Comparing band gap and volume per atom across crystals of space group I-43d

In this section we compare 9 crystals of space group I-43d. With PBEsol in the unnamed code, we calculate their band gap and volume per atom, which the table lists.

```
crystal	band gap (eV)	volume per atom (Å³)
Si3N4	3.958	9.604
Zr3N4	1.457	15.573
Sn3N4	0.297	14.637
La3Pt3As4	0.000	21.817
Zr3Ni3Sb4	0.455	18.311
La3Au3As4	0.721	22.902
Pa3Sb4	0.000	26.246
La3Pd3As4	0.000	21.535
Ge3N4	1.845	11.291
```

At 26.246 Å³, the volume per atom of Pa3Sb4 is the largest volume per atom in the table. The smallest volume per atom belongs to Si3N4, with 9.604 Å³. As a rule, the table shows a smaller band gap for crystals whose volume per atom is larger. Compared with Sn3N4, La3Au3As4 goes against the trend. It has a larger volume per atom, 22.902 Å³ instead of 14.637 Å³, and still its band gap of 0.721 eV is larger than the 0.297 eV of Sn3N4. For the volume per atom, we find a mean of 12.776 Å³ among the 4 crystals that contain nitrogen and a mean of 22.162 Å³ among the others.